Volume per atom and density across crystals with the rock-salt structure

We calculate the volume per atom and density of 10 crystals with the rock-salt structure with PBE, running the unnamed code, and collect the results in this table. The mean atomic mass does not come from the calculations. It follows directly from the formula.

```
crystal  volume per atom (Å³)  density (g/cm³)  mean atomic mass (u)
BN                        5.4              3.8                  12.4
AlN                       8.4              4.0                  20.5
GaN                       9.7              7.2                  41.9
SiB                      10.1              3.2                  19.4
ScS                      17.8              3.6                  38.5
EuIr                     24.2             11.8                 172.1
MgSb                     26.4              4.6                  73.0
PbSe                     30.1              7.9                 143.1
GeI                      31.4              5.3                  99.8
CsHf                     44.0              5.9                 155.7
```

As a rule, though not without exceptions, the density is higher where the mean atomic mass is higher. Compare GeI with GaN: GeI has a higher mean atomic mass (99.8 u against 41.9 u), and still its density is lower (5.3 g/cm³ against 7.2 g/cm³).

More room per atom explains why GeI falls below GaN in density even with heavier atoms: the volume per atom is 31.4 Å³ for GeI and 9.7 Å³ for GaN. The table's highest density belongs to EuIr (11.8 g/cm³), its lowest to SiB (3.2 g/cm³). The density climbs at each step of the series BN 3.8 g/cm³, AlN 4.0 g/cm³, GaN 7.2 g/cm³, in which one element descends its group. PBE usually gives volumes slightly larger than measured ones, and so densities slightly too low.